## Calculated values of outward shift of the neighbours, defect formation energy and maximum shift of a host atom for palladium vacancies

For 10 palladium vacancies, I calculated the outward shift of the neighbours, defect formation energy and maximum shift of a host atom with PET-OMAD-S as implemented in UPET. The results are collected in the following table.

| crystal | crystal structure | defect | mean outward shift of neighbours (Å) | defect formation energy (eV) | max. shift of a host atom (Å) |
|---|---|---|---|---|---|
| ZnAl4Pd | R-3m | Pd vacancy, cell of 23 atoms | -0.1 | 3.03 | 0.192 |
| Ga5Pd | I4/mcm | Pd vacancy, cell of 23 atoms | -0.1 | 1.94 | 0.143 |
| Pd2Si | P-62m | Pd vacancy (4-fold site), cell of 26 atoms | -0.1 | 1.67 | 0.202 |
| LaYZn5Pd5 | P3m1 | Pd vacancy (next to 6 Pd and 2 Zn), cell of 35 atoms | -0.1 | 1.59 | 0.203 |
| LiPd7 | Fm-3m | Pd vacancy (next to 2 Li and 10 Pd), cell of 31 atoms | 0.0 | 1.47 | 0.055 |
| CuPd7 | Fm-3m | Pd vacancy (next to 2 Cu and 10 Pd), cell of 31 atoms | 0.0 | 1.46 | 0.056 |
| Pd | P6_3/mmc | Pd vacancy (site 1 of 2), cell of 35 atoms | 0.0 | 1.40 | 0.042 |
| AuPd3 | Cu3Au type | Pd vacancy, cell of 31 atoms | 0.0 | 1.29 | 0.049 |
| InAuPd3Sn | P3m1 | Pd vacancy (next to 3 Au, 2 In, 3 Pd and 3 Sn), cell of 35 atoms | -0.1 | 0.73 | 0.130 |
| InPd | P4/mmm | Pd vacancy, +1% biaxial strain in the (001) plane, cell of 31 atoms | 0.0 | -0.09 | 0.040 |

The lowest defect formation energy in this set is that of the Pd vacancy in InPd (-0.09 eV), and the highest is that of the Pd vacancy in ZnAl4Pd (3.03 eV). There is a general tendency for the maximum shift of a host atom to be larger when the defect formation energy is higher. This does not hold for the Pd vacancy in ZnAl4Pd and the Pd vacancy in LaYZn5Pd5. Although the defect formation energy of the Pd vacancy in ZnAl4Pd is higher (3.03 eV compared with 1.59 eV), its maximum shift of a host atom of 0.192 Å is smaller than the 0.203 Å of the Pd vacancy in LaYZn5Pd5.

The defects are neutral, and their energies are for atoms exchanged with the pure elements.